### Notes on maximum shift of a host atom and density of states near the Fermi level of point defects in crystals that contain titanium

I ran PBEsol calculations in GPAW for 12 point defects in crystals that contain titanium and collected their maximum shift of a host atom and density of states near the Fermi level in the table below.

| crystal | crystal structure | defect | max. shift of a host atom (Å) | DOS within 0.4 eV of the Fermi level (states/eV per atom) |
|---|---|---|---|---|
| Ti2TaAl5 | P4/mmm | Al vacancy (next to 8 Al and 4 Ti), cell of 31 atoms | 0.046 | 0.59 |
| Ti2SiGe | Pmmm | Ge-on-Si antisite, cell of 32 atoms | 0.053 | 0.63 |
| TiTaNbC3 | I4mm | Ti vacancy, cell of 29 atoms | 0.076 | 0.28 |
| TiTaSiGe | Pmm2 | Ti-on-Ta antisite, cell of 32 atoms | 0.078 | 0.53 |
| Hf2TiC3 | P-3m1 | Ti vacancy, cell of 23 atoms | 0.083 | 0.28 |
| Ti2Ta3C5 | C2/m | C vacancy (site 3 of 3), cell of 29 atoms | 0.088 | 0.30 |
| Ti2SnCN2 | P3m1 | N vacancy (next to 6 Ti), cell of 23 atoms | 0.093 | 0.35 |
| Ti5Te4 | I4/m | Ti vacancy (12-fold site), cell of 26 atoms | 0.103 | 0.82 |
| TiSi2 | Fddd | Si vacancy, cell of 35 atoms | 0.112 | 0.45 |
| SrTiCuH6 | F-43m | Cu vacancy, cell of 35 atoms | 0.150 | 0.59 |
| Ti3NbSi4 | Pmmm | Si-on-Ti antisite (site 2 of 3), cell of 32 atoms | 0.156 | 0.57 |
| TiTaMo2Si8 | C222 | Mo vacancy, cell of 23 atoms | 0.169 | 0.33 |

There is no clear tendency linking maximum shift of a host atom and density of states near the Fermi level among these entries. The maximum shift of a host atom ranges from 0.046 Å for the Al vacancy in Ti2TaAl5 to 0.169 Å for the Mo vacancy in TiTaMo2Si8.